### A table of density and volume per atom for crystals of space group P6/mmm

The density and volume per atom shown for these 11 crystals of space group P6/mmm are calculated values, obtained with PBE in VASP. The mean atomic mass is not a calculated result. It follows directly from the chemical formula. Densities from PBE are usually slightly too low, because the calculated volumes are slightly larger than measured.

```
crystal   mean atomic mass (u)  density (g/cm³)  volume per atom (Å³)
TaIn2                    136.9             10.8                 20.96
Y2Ir                     123.3              9.6                 21.25
Ga3Ir2                   118.7              8.3                 23.82
NbAg3                    104.1              7.0                 24.55
Sn2TeO2                   79.4              5.8                 22.82
MgCd2Te3                 105.3              5.5                 31.99
GaB5                      20.6              4.1                  8.37
Si5N                      25.7              2.8                 15.25
Al3Si2F                   26.0              2.6                 16.53
SiCl5                     34.2              1.9                 29.24
Li5Sc                     13.3              1.1                 19.80
```

Of all the crystals listed, TaIn2 has the highest density (10.8 g/cm³) and Li5Sc the lowest density (1.1 g/cm³). Sorting the table by mean atomic mass reveals a broad trend: crystals with a higher mean atomic mass mostly have a higher density too.

One pair that goes against it is SiCl5 and GaB5. Although SiCl5 has the higher mean atomic mass, 34.2 u compared with 20.6 u, its density of 1.9 g/cm³ is lower than the 4.1 g/cm³ of GaB5. Each atom of SiCl5 occupies 29.24 Å³, each atom of GaB5 only 8.37 Å³. Since density equals mean atomic mass divided by volume per atom, this difference in volume is enough to make SiCl5 the less dense crystal despite its heavier atoms. The 3 crystals that contain silicon have a mean density of 2.4 g/cm³, against 6.5 g/cm³ for the rest.